## Computed effective electron mass and band gap in a set of crystals that contain chlorine

The following values of effective electron mass and band gap were obtained by calculation for 16 crystals that contain chlorine. All calculations used PBE as implemented in FLEUR MaX-R8.1.

```
crystal,structure,electron mass (mₑ),band gap (eV)
InAgPCl,P3m1,0.1,0.83
RbSnCl3,cubic perovskite,0.2,0.93
CuCl,zinc blende,0.2,0.52
CsRbInAgCl6,F-43m,0.3,1.00
NaLiAg8Cl10,P-1,0.3,1.39
Ag2ClF,P4/mmm,0.3,0.34
MgCl2,rutile,0.4,4.52
CsMgCl3,P6_3/mmc,0.4,5.12
CsNaCl2,R-3m,0.4,4.61
PbClF,P4/nmm,0.5,3.45
LiCl,NiAs type,0.5,6.23
Cs2CdCl2F2,I4/mmm,0.5,3.44
Cs2PbCl6,Fm-3m,0.6,1.40
YH2Cl,P6/mmm,0.7,0.31
Mn2PCl,R-3m,0.8,0.82
LaH2Cl,P6/mmm,0.8,1.85
```

Among these crystals the band gap is largest for LiCl (6.23 eV) and smallest for YH2Cl (0.31 eV). Within this set, the effective electron mass gives no clear indication of the band gap. Averaged over the 4 crystals that contain silver, the band gap is 0.89 eV, against 2.77 eV for the remaining crystals.

Not all of these crystals are known to be obtainable. Such calculations cannot decide this, and some exist only in calculation.